Here you'll find 7 films with (010) faces that contain germanium. For each, the ionisation energy, electron affinity and minimum direct gap were calculated with r2SCAN in GPAW. Before these calculations, all structures had been relaxed with PBEsol.

| crystal | crystal structure | film | ionisation energy (eV) | electron affinity (eV) | minimum direct gap (eV) |
|---|---|---|---|---|---|
| Si3GeH(010) | – | 13 Å, H-capped, H at the surface | 4.6 | 3.778 | 0.90 |
| Cu2GeS3(010) | Cc | 11.1 Å | 5.2 | 4.559 | 0.64 |
| Ge5Sn(010) | Imm2 | 18.5 Å, H-capped | 4.3 | 3.896 | 0.54 |
| GeSnO4(010) | Cmmm | 16.4 Å | 7.6 | 6.312 | 1.41 |
| Si5Ge(010) | Imm2 | 5.8 Å, H-capped | 4.9 | 3.159 | 1.71 |
| Si3Ge(010) | Pmn2_1 | 7.8 Å, H-capped | 4.9 | 3.484 | 1.41 |
| Si3GeBr(010) | – | 13 Å, H-capped, Br at the surface | 5.5 | 4.819 | 0.75 |

There is a general tendency here: the ionisation energy is mostly higher where the electron affinity is larger. Ge5Sn(010) doesn't follow this tendency: its electron affinity is larger than that of Si5Ge(010) (3.896 eV against 3.159 eV), yet its ionisation energy is lower (4.3 eV against 4.9 eV). The ionisation energy ranges from 4.3 eV for Ge5Sn(010) up to 7.6 eV for GeSnO4(010).